Crystals of space group R3: calculated formation energy, density and mean nearest-neighbour distance

The following values of formation energy, density and mean nearest-neighbour distance were obtained from SevenNet-0+D3(BJ) calculations in SevenNet for 14 crystals of space group R3.

| crystal | formation energy (eV/atom) | density (g/cm³) | mean nearest-neighbour distance (Å) |
|---|---|---|---|
| Li2TaNbO6 | -2.6707 | 5.978 | 1.938 |
| KLiTaNbO6 | -2.6008 | 5.520 | 2.008 |
| Al3BiO6 | -2.5702 | 6.462 | 1.924 |
| KLiNb2O6 | -2.4839 | 4.309 | 1.999 |
| Al2GaInO6 | -2.4298 | 5.675 | 1.914 |
| LiTa2CuO6 | -2.4128 | 8.067 | 1.970 |
| LiTa2AgO6 | -2.3918 | 8.202 | 2.001 |
| LiTa2AuO6 | -2.2292 | 9.390 | 2.011 |
| ZrPbBi2O6 | -1.8499 | 8.573 | 2.208 |
| GaIn3O6 | -1.7224 | 6.949 | 2.065 |
| Zn2HgO3 | -1.0275 | 7.564 | 2.032 |
| Al2GaInS6 | -0.8905 | 3.914 | 2.386 |
| Sr2CaGa3Ge3H3 | -0.5304 | 4.944 | 2.116 |
| GaIn6Sb7 | -0.0408 | 5.602 | 2.775 |

Of all crystals listed, LiTa2AuO6 has the highest density (9.390 g/cm³), while Al2GaInS6 has the lowest (3.914 g/cm³). Within this table, the mean nearest-neighbour distance and the density appear to be unrelated. For LiTa2CuO6 8.067 g/cm³, LiTa2AgO6 8.202 g/cm³, LiTa2AuO6 9.390 g/cm³, where one element is replaced by the next one down its group, the density increases at each step. Calculations of this kind do not show whether all of these crystals can be made, and some of them exist only on paper.